### Band gaps of crystals that contain chlorine

In this section we compare 8 crystals that contain chlorine. With r2SCAN+rVV10 in VASP, we calculate their band gaps, which the table lists. Before these calculations, we relax the crystal structures with PBEsol. Unlike the other columns, the mean atomic mass is not a calculated result but follows from the formula.

| crystal | structure | mean atomic mass (u) | band gap (eV) |
|---|---|---|---|
| NbAlP2Cl2 | P2/m | 42 | 0.000 |
| Mn2SbCl | P3m1 | 67 | 0.000 |
| Ti2NClF2 | Pmmm | 31 | 0.000 |
| Ba10Br4N5Cl | R-3m | 90 | 1.179 |
| Ba10As5Br4Cl | R-3m | 105 | 1.272 |
| Ba10P5Br4Cl | R-3m | 94 | 1.329 |
| Li4H3Cl | Pm-3m | 8 | 4.673 |
| LiCl | rock salt | 21 | 7.410 |

For this set of crystals, knowing the band gap tells us little about the mean atomic mass.